**Crystals that contain molybdenum: densities of states near the Fermi level**

The table lists the densities of states near the Fermi level of 6 crystals that contain molybdenum, calculated with revTPSS in VASP 6.6.1. These calculations started from structures that had already been relaxed with rev-vdW-DF2. The mean atomic mass followed from the formula and was not part of the calculated results.

| crystal | structure | DOS within 0.2 eV of the Fermi level (states/eV per atom) | mean atomic mass (u) |
|---|---|---|---|
| CrMoO6 | Amm2 | 0.13 | 30.5 |
| MoSeO6 | Amm2 | 0.24 | 33.9 |
| ReMoO6 | Amm2 | 0.18 | 47.3 |
| ReMoSe2S2 | P-6m2 | 0.40 | 84.0 |
| MoSnSe4 | P2/m | 0.54 | 88.4 |
| TiMoSnTe6 | Cm | 0.49 | 114.2 |

Crystals with a higher density of states near the Fermi level mostly had a higher mean atomic mass as well. MoSeO6 was an exception when compared with ReMoO6. Its density of states near the Fermi level was higher, 0.24 states/eV per atom against 0.18 states/eV per atom, and yet its mean atomic mass was lower, 33.9 u against 47.3 u. The 3 crystals that contain oxygen had a mean density of states near the Fermi level of 0.18 states/eV per atom, the others one of 0.48 states/eV per atom. The calculated density of states near the Fermi level was highest for MoSnSe4 (0.54 states/eV per atom) and lowest for CrMoO6 (0.13 states/eV per atom).